### Calculated volume per atom, elastic constant C33 and elastic constant C13 of crystals of three elements

The table lists the volume per atom, elastic constant C33 and elastic constant C13 of 14 crystals of three elements, calculated with PET-OMat-S in UPET.

```
crystal    structure  volume per atom (Å³)  C33 (GPa)  C13 (GPa)
FeCoPt2         R-3m                 13.82      334.2     100.30
Nb2Co9W          R3m                 11.89      415.8     121.09
NiAgIr2         P3m1                 14.46      306.0     126.75
Ga5B2N7          R3m                 10.09      492.5      91.47
InAuSb2         P3m1                 33.07       69.6      36.08
InNi2Au2        P3m1                 16.27      150.1      88.04
Ti2AlAs3       P-6m2                 18.12      156.8      82.16
Zr5SiN8          I-4                 13.66      190.4      62.53
NbMnBi2        P-3m1                 23.92       92.3      51.08
Co4RuSi10     I4/mmm                 13.32      226.0     140.28
ThAsTe        P4/nmm                 27.59      111.5      50.10
CrRu3Si4          R3                 13.05      339.4     106.15
ZnCd7Te8        P3m1                 35.50       60.2      22.05
HfC5N8           I-4                  9.13      421.8      84.16
```

In most pairs of crystals, the one with the larger volume per atom has the lower elastic constant C33. Compare FeCoPt2 and Co4RuSi10: the volume per atom is 13.82 Å³ against 13.32 Å³, so larger for FeCoPt2, but the elastic constant C33 of FeCoPt2, 334.2 GPa, is higher than the 226.0 GPa of Co4RuSi10. For the 3 crystals that contain nitrogen, the elastic constant C33 averages 368.2 GPa. For the others it averages 205.6 GPa. The highest elastic constant C33 belongs to Ga5B2N7 (492.5 GPa), the lowest to ZnCd7Te8 (60.2 GPa).